Data on mean nearest-neighbour distance and density for crystals of space group I-42m

The table below holds the mean nearest-neighbour distance and density of 7 crystals of space group I-42m, obtained from rVV10+U calculations performed in the unnamed plane-wave code. Mean atomic masses follow from the composition and are not outputs of the calculations.

| crystal | mean atomic mass (u) | mean nearest-neighbour distance (Å) | density (g/cm³) |
|---|---|---|---|
| Hf3SnO8 | 65.2 | 2.0564 | 9.27 |
| LuYAl2O6 | 41.4 | 1.9776 | 6.69 |
| YTiAl2O6 | 28.7 | 1.9582 | 4.78 |
| YScAl2O6 | 28.4 | 1.9582 | 4.70 |
| Hf3TiO8 | 59.3 | 1.9974 | 8.71 |
| ZrHf3O8 | 62.9 | 2.0824 | 9.04 |
| YAl2BiO6 | 44.8 | 2.0143 | 6.91 |

In most cases, the mean nearest-neighbour distance is larger where the mean atomic mass is higher. Compared with ZrHf3O8, Hf3SnO8 has a higher mean atomic mass, 65.2 u against 62.9 u, and nevertheless a smaller mean nearest-neighbour distance, 2.0564 Å against 2.0824 Å.